Crystals of space group R-3m that contain oxygen: elastic constant C11 and Debye temperature

For 7 crystals of space group R-3m that contain oxygen I ran MACE-MPA-0+D3(BJ) calculations in MACE 0.3.16 to get the elastic constant C11 and Debye temperature. The values are in the table.

| crystal | C11 (GPa) | elastic Debye temperature (K) |
|---|---|---|
| Zn2AlGa3O8 | 303.9 | 567.2 |
| RbKSn2O3 | 73.0 | 239.8 |
| Cs2ZnS2O6 | 95.7 | 257.0 |
| YAl2CNO | 313.9 | 728.3 |
| Zn2GaIn3O8 | 231.7 | 439.9 |
| Zr3HfO8 | 363.5 | 531.1 |
| Si4BiSb3O14 | 349.9 | 550.4 |

- The Debye temperature runs from 239.8 K for RbKSn2O3 up to 728.3 K for YAl2CNO.
- The Debye temperature and the elastic constant C11 tend to rise together in this table, although a few rows break the pattern.
- I note Zn2AlGa3O8 as an exception. Against Zr3HfO8, it has the higher Debye temperature (567.2 K against 531.1 K), while its elastic constant C11 is lower (303.9 GPa against 363.5 GPa).